Calculated minimum direct gaps of crystals of space group P-3m1

We calculate the minimum direct gaps of 16 crystals of space group P-3m1. We use PBE and run the calculations in FLEUR. The table below shows the results. We take the structures as relaxed with PBEsol. Mean atomic mass is a property of the formula. It is not an output of the calculations.

```
crystal     minimum direct gap (eV)  mean atomic mass (u)
Y2SeO2                         2.53                    58
Rb2CuSbCl6                     1.87                    57
Li2CuBr3                       2.15                    53
ScAl3O6                        4.33                    22
Cs2AlCuCl6                     2.28                    57
Mg3TeSe2                       1.34                    60
SiGe2                          0.74                    58
Hf2TiO6                        2.01                    56
YScAl2O6                       4.31                    28
ScGa2InO6                      2.39                    40
La2S3                          2.21                    75
K2AgF3                         2.15                    41
BaCa2F6                        7.12                    37
SrMg2Sb2                       1.55                    76
Al2BN3                         3.97                    18
Ca2PbF6                        5.03                    45
```

The table shows a trend. The mean atomic mass is usually lower in crystals whose minimum direct gap is larger. Li2CuBr3 has a minimum direct gap of 2.15 eV and a mean atomic mass of 53 u. Y2SeO2 has a larger minimum direct gap, 2.53 eV. Its mean atomic mass, 58 u, is nonetheless higher. This pair goes against the trend. The minimum direct gap ranges from 0.74 eV for SiGe2 to 7.12 eV for BaCa2F6.